For each of 13 crystals that contain nickel, the table gives the density, degree of spin polarisation near the Fermi level and net spin moment per atom, computed with PW91 using the SIESTA code.

```
crystal                density (g/cm³)  degree of spin polarisation (%)  net moment per atom (μB)
MnNi3 (Cu3Au type)                 8.5                             1.71                      1.26
CrFeNiCu (P4mm)                    8.3                            16.85                      0.75
MnNiPdPt (Pmmm)                   12.3                            21.07                      1.25
Fe2Ni (cubic Laves)                8.0                            24.56                      1.72
Co2NiIr (Pmmm)                    12.8                            33.34                      1.09
Fe2Ni (I4/mmm)                     8.2                            57.94                      1.97
MnCoNi5Pd (Pmm2)                   9.1                            58.20                      1.08
Co2NiPt (P3m1)                    12.4                            62.27                      1.14
Fe2Ni (CdI2 type)                  8.2                            68.12                      1.98
FeNi3 (Cmmm)                       8.7                            70.74                      1.20
Ni3Pt (Cmmm)                      12.5                            73.30                      0.58
FeNi (CsCl type)                   8.1                            79.63                      1.78
MnNiSb (half-Heusler)              7.5                            84.44                      1.34
```

Where the density is higher, the net spin moment per atom is usually smaller. One pair that breaks the pattern is MnNiPdPt and CrFeNiCu. Although MnNiPdPt has a higher density (12.3 g/cm³, compared with 8.3 g/cm³ for CrFeNiCu), its net spin moment per atom is larger (1.25 μB, compared with 0.75 μB). With a density of 12.3 g/cm³, MnNiPdPt nearly matches Ni3Pt at 12.5 g/cm³, yet the two part company on net spin moment per atom, with 1.25 μB and 0.58 μB. For density, Co2NiIr sits at the upper end of the table with 12.8 g/cm³ and MnNiSb at the lower end with 7.5 g/cm³. Among the 3 crystals that contain platinum, the mean density comes to 12.4 g/cm³, whereas the other crystals average 8.7 g/cm³.